### A computational survey of mean nearest-neighbour distance and band gap in crystals that contain phosphorus

I calculated the mean nearest-neighbour distance and band gap of 9 crystals that contain phosphorus with r2SCAN+D3(BJ) in the unnamed code and list the results in the table below.

| crystal | mean nearest-neighbour distance (Å) | band gap (eV) |
|---|---|---|
| Ga3PN2 (Amm2) | 2.003 | 0.0 |
| Al2PN (Ima2) | 2.028 | 0.0 |
| GaAlP2 (Cm) | 2.355 | 1.9 |
| Al2GaAsP2 (Imm2) | 2.378 | 1.8 |
| AlInP2 (P-4m2) | 2.416 | 1.9 |
| Ga3Sb2P (Imm2) | 2.452 | 0.6 |
| InP (wurtzite) | 2.544 | 1.2 |
| In6SbAs2P3 (P31m) | 2.589 | 0.3 |
| In3SbAsP (Pmm2) | 2.618 | 0.2 |

I find the largest mean nearest-neighbour distance for In3SbAsP and the smallest for Ga3PN2, at 2.618 Å and 2.003 Å respectively. Within this table, the mean nearest-neighbour distance and the band gap appear to be unrelated.